# Bulk modulus, mean nearest-neighbour distance and formation energy for a set of crystals of space group P-6m2

We ran LDA calculations in SIESTA for 12 crystals of space group P-6m2 and report their bulk modulus, mean nearest-neighbour distance and formation energy in the following table.

```
crystal   bulk modulus (GPa)  mean nearest-neighbour distance (Å)  formation energy (eV/atom)
ZrMoN2                316.98                               2.1731                      -1.494
TaWSi2                212.76                               2.5347                      -0.223
CdAgN                 106.53                               2.1154                       0.378
SiSnC2                 85.38                               1.9452                       1.185
WPI                    81.87                               2.6109                       0.111
Al6SiGe                80.70                               2.7852                       0.103
TiMoS4                 64.01                               2.3952                      -1.384
MgZnSe2                63.05                               2.5140                      -0.801
PtMoTe4                50.71                               2.7188                      -0.067
Sn2SbBr                43.14                               3.0862                      -0.378
Mg2Bi                  41.07                               3.0829                      -0.032
GaTlTeSe               30.98                               2.6313                      -0.232
```

As a rule, the bulk modulus tends to be lower where the mean nearest-neighbour distance is larger. Compare ZrMoN2 and SiSnC2: ZrMoN2 has a larger mean nearest-neighbour distance, 2.1731 Å against 1.9452 Å, and still its bulk modulus of 316.98 GPa is higher than the 85.38 GPa of SiSnC2. TaWSi2 and MgZnSe2 have nearly the same mean nearest-neighbour distance (2.5347 Å and 2.5140 Å), but clearly different bulk modulus: 212.76 GPa against 63.05 GPa.